Calculated minimum direct gaps of crystals of space group Cmmm

For 13 crystals of space group Cmmm, the table gives minimum direct gaps as calculated with HSE06 in VASP. All structures come from an earlier relaxation with r2SCAN, a different method. The mean atomic mass is not a result of the calculations but follows directly from the formula.

| crystal | minimum direct gap (eV) | mean atomic mass (u) |
|---|---|---|
| Mg3ZnO4 | 5.336 | 25.3 |
| SiGeO4 | 5.260 | 27.5 |
| HfSi2SnO8 | 4.751 | 40.1 |
| Ca3ZnO4 | 4.614 | 31.2 |
| SrMgC4 | 3.844 | 26.7 |
| Sr3ZnO4 | 3.462 | 49.0 |
| GeSn3O8 | 2.868 | 46.4 |
| TiGeO4 | 2.822 | 30.7 |
| Sc2GaInN4 | 1.700 | 41.3 |
| Y2Sc5InN8 | 1.502 | 39.3 |
| ZnCd3O4 | 0.890 | 58.3 |
| Zr3HfS8 | 0.450 | 59.1 |
| Ba3Ge4 | 0.337 | 100.4 |

Of the crystals in the table, Mg3ZnO4 has the largest minimum direct gap, 5.336 eV, and Ba3Ge4 the smallest minimum direct gap, 0.337 eV. On the whole, the crystals with a larger minimum direct gap are those with a lower mean atomic mass, with some exceptions. Against the trend, the mean atomic mass of Sr3ZnO4 (49.0 u) is higher than that of Y2Sc5InN8 (39.3 u), even though the minimum direct gap of Sr3ZnO4 is larger, 3.462 eV against 1.502 eV. Comparing HfSi2SnO8 with TiGeO4 gives a further exception: the minimum direct gap is larger for HfSi2SnO8 (4.751 eV) than for TiGeO4 (2.822 eV), but the mean atomic mass is higher for HfSi2SnO8 (40.1 u) than for TiGeO4 (30.7 u). For the 8 crystals that contain oxygen, the mean minimum direct gap comes to 3.750 eV. The other crystals give a mean of 1.567 eV.